Calculated maximum zone-centre phonon frequency without LO shift and volume per atom for crystals of space group P4/mmm that contain oxygen

The numbers below are calculated, not measured: maximum zone-centre phonon frequency without LO shift and volume per atom for 10 crystals of space group P4/mmm that contain oxygen, obtained with SevenNet-0 in SevenNet 0.13.0.

```
crystal    max. phonon at Γ, no LO shift (cm⁻¹)  volume per atom (Å³)
HfWO4                                     566.4                  10.9
Ti2AlCuO6                                 839.2                  11.1
La2PtSiO6                                 920.8                  12.6
LuYSc2O6                                  804.2                  12.9
Mg2HfNbO6                                 709.4                  13.3
NbRuPb2O6                                 618.3                  13.4
KHf2InO6                                  735.6                  13.9
LiZr2SbO6                                 763.4                  14.0
Ca2TaBiO6                                 768.4                  15.1
YPb2BiO6                                  672.1                  16.4
```

If you compare the volume per atom column with the maximum zone-centre phonon frequency without LO shift column, there is no clear pattern between them in this set. If you sort by volume per atom, YPb2BiO6 comes out on top with 16.4 Å³ and HfWO4 at the bottom with 10.9 Å³.